## Degree of spin polarisation near the Fermi level and volume per atom in a set of crystals of space group Pmmm

This table presents the degree of spin polarisation near the Fermi level and volume per atom of 11 crystals of space group Pmmm. The values were computed with PBE using VASP 6.6.1.

| crystal | degree of spin polarisation (%) | volume per atom (Å³) |
|---|---|---|
| HfVGa4 | 15.54 | 16.58 |
| CoAgW2 | 20.31 | 14.93 |
| MnPd2Ru | 3.61 | 14.60 |
| Mn2Al4GaNi | 16.58 | 13.70 |
| Mn2Al4NiAg | 17.95 | 13.66 |
| CoRu7 | 5.63 | 13.47 |
| Fe2Co3Pt3 | 55.61 | 13.12 |
| Al4CoNi2Ag | 15.97 | 13.06 |
| Fe2Ni5Pt | 58.78 | 11.80 |
| MnFe2Co | 54.18 | 11.38 |
| Cr3TlB4 | 0.20 | 10.08 |

The volume per atom ranges from 10.08 Å³ for Cr3TlB4 to 16.58 Å³ for HfVGa4. No clear relation between the volume per atom and the degree of spin polarisation near the Fermi level appears in this table. With volumes per atom of 13.12 Å³ and 13.06 Å³, Fe2Co3Pt3 and Al4CoNi2Ag are almost alike in this respect, whereas their degrees of spin polarisation near the Fermi level, 55.61 % and 15.97 %, are clearly apart.